Consider the following 17 crystals of space group Pmn2_1. Their minimum direct gaps were calculated using GPAW 26.7.0 at the HSE06@PBE level, and the results are given in the table. All geometries were taken from earlier relaxations with PBEsol. Unlike the other columns, the mean atomic mass needs no calculation beyond the formula itself.

| crystal | minimum direct gap (eV) | mean atomic mass (u) |
|---|---|---|
| OsSnSe | 1.5 | 129 |
| In2TeS | 1.6 | 97 |
| In2SbCl | 0.9 | 97 |
| MgPb2S3 | 1.4 | 89 |
| GaInTeS | 1.5 | 86 |
| GaInAsP | 1.3 | 73 |
| HfWO5 | 2.5 | 63 |
| Ga2AsP | 2.0 | 61 |
| MgTa2O6 | 5.1 | 54 |
| MgCdSn2O6 | 3.2 | 47 |
| GaAlP2 | 2.3 | 40 |
| AlGaS3 | 2.6 | 39 |
| LiGaS2 | 2.6 | 35 |
| SnSiO4 | 3.9 | 35 |
| KAsF4 | 6.7 | 32 |
| RbNaLi2O2 | 3.1 | 26 |
| AlBN2 | 6.0 | 16 |

Looking down the minimum direct gap column, the values run from 0.9 eV for In2SbCl up to 6.7 eV for KAsF4. The minimum direct gap and the mean atomic mass broadly move in opposite directions: the crystals with a larger minimum direct gap are, for the most part, those with a lower mean atomic mass. Compare MgTa2O6 with LiGaS2: MgTa2O6 has the larger minimum direct gap, 5.1 eV as against 2.6 eV, and yet its mean atomic mass (54 u) is higher than that of LiGaS2 (35 u). Calculations of this sort leave open whether all of these crystals can be made. Some of them exist only on paper.